This table contains density of states near the Fermi level and net spin moment per atom of 10 films with (010) faces that contain nickel, computed at the PBE level with SIESTA. The crystal structures had been relaxed beforehand with PBEsol.

```
crystal            crystal structure                    film  DOS within 0.2 eV of the Fermi level (states/eV per atom)  net moment per atom (μB)
Fe5Ni(010)                      Cmmm                   7.8 Å                                                      0.966                       2.3
FeCoNi(010)                     Imm2                   8.8 Å                                                      1.138                       1.7
CoNiCu(010)                     Imm2                   3.5 Å                                                      1.234                       0.8
ScMnNi2P2(010)                Pmc2_1                  20.6 Å                                                      0.610                       0.5
Mn2Fe3Ni5B10(010)                  –  7 Å, Mn at the surface                                                      0.539                       0.4
FeNiB2(010)                        –  7 Å, Fe at the surface                                                      0.546                       0.3
CoNiB(010)                      Ima2                   7.4 Å                                                      0.961                       0.3
Fe3Co2Ni5B10(010)                  –  7 Å, Co at the surface                                                      0.534                       0.2
FeNi3B4(010)                    Amm2                   7.1 Å                                                      0.428                       0.2
Fe3Ni5Pd2B10(010)                  –  7 Å, Pd at the surface                                                      0.430                       0.1
```

Where the density of states near the Fermi level is higher, the net spin moment per atom is usually larger too. An exception is seen for CoNiCu(010) and Fe5Ni(010): CoNiCu(010) has the higher density of states near the Fermi level of the two (1.234 states/eV per atom against 0.966 states/eV per atom), yet its net spin moment per atom is smaller (0.8 μB against 2.3 μB). The 6 crystals that contain boron have a mean net spin moment per atom of 0.2 μB, against 1.3 μB for the remaining crystals. Of the listed crystals, Fe5Ni(010) has the largest net spin moment per atom, at 2.3 μB, and Fe3Ni5Pd2B10(010) the smallest, at 0.1 μB.